**Films with (001) faces that contain tungsten: surface energy and work function**

For 9 films with (001) faces that contain tungsten, the surface energy and work function were calculated in CP2K at the PBE level and are listed in the table.

| crystal | crystal structure | film | surface energy (J/m²) | work function (eV) |
|---|---|---|---|---|
| W2Mo(001) | Fmmm | 20.2 Å | 3.28 | 4.87 |
| WMo(001) | Imma | 8.9 Å | 3.08 | 4.67 |
| W2Si3Ge(001) | Imma | 12.0 Å | 2.12 | 4.49 |
| W2MoSi6(001) | C222 | 19.8 Å | 2.01 | 4.43 |
| TiWO4(001) | P2/c | 7.3 Å | 1.05 | 4.41 |
| PdWSi(001) | Pnma | 3.7 Å | 1.69 | 4.40 |
| W(001) | bcc | 14.3 Å | 4.08 | 4.10 |
| WO2(001) | rutile | 6.8 Å | 1.54 | 4.00 |
| NiW2(001) | I4/mmm | 8.3 Å | 3.26 | 3.83 |

Knowing the surface energy of a crystal in this table says little about its work function.